The table below lists the ionisation energy and minimum direct gap of 12 films that contain boron, calculated with PBE in VASP 6.6.1. The structures themselves were relaxed with PBEsol, not with the method used for the values.

\begin{tabular}{lrrrr}
\hline
crystal & crystal structure & film & ionisation energy (eV) & minimum direct gap (eV) \\
\hline
BN(11-20) & wurtzite & 6.4 Å & 6.5 & 4.0 \\
Al2B3SbN6(11-20) & – & 8 Å, Sb at the surface & 5.1 & 2.6 \\
AlBN2(100) & Pmn2\_1 & 4.2 Å & 5.2 & 2.4 \\
Al5Ga3B2N10(11-20) & – & 8 Å, B at the surface & 5.3 & 2.2 \\
RbBSe3(010) & P2\_1/c & 18.4 Å & 3.8 & 1.8 \\
BAs(110) & zinc blende & 16.9 Å & 5.0 & 1.5 \\
BP(110) & zinc blende & 16.0 Å & 5.5 & 1.5 \\
AlBP2(11-20) & P3m1 & 13.9 Å & 4.5 & 0.7 \\
AlB2Sb2As(11-20) & P3m1 & 7.6 Å & 4.8 & 0.7 \\
AlBPN(010) & Cm & 7.7 Å & 4.5 & 0.5 \\
In2BAsP2(100) & I-4m2 & 3.8 Å & 4.3 & 0.3 \\
Al2BAs3(11-20) & P3m1 & 5.7 Å & 4.5 & 0.2 \\
\hline
\end{tabular}

Among these crystals, Al2BAs3(11-20) has the smallest minimum direct gap (0.2 eV) and BN(11-20) the largest (4.0 eV). Where the minimum direct gap is larger, the ionisation energy is usually higher too. AlB2Sb2As(11-20) and RbBSe3(010) break the rule: RbBSe3(010) has a larger minimum direct gap (1.8 eV against 0.7 eV) and still a lower ionisation energy (3.8 eV against 4.8 eV). Likewise, Al2B3SbN6(11-20) has a larger minimum direct gap than BP(110) (2.6 eV and 1.5 eV), while its ionisation energy is lower (5.1 eV and 5.5 eV). Mean minimum direct gap: 2.3 eV for the 5 crystals that contain nitrogen, 1.0 eV for all others.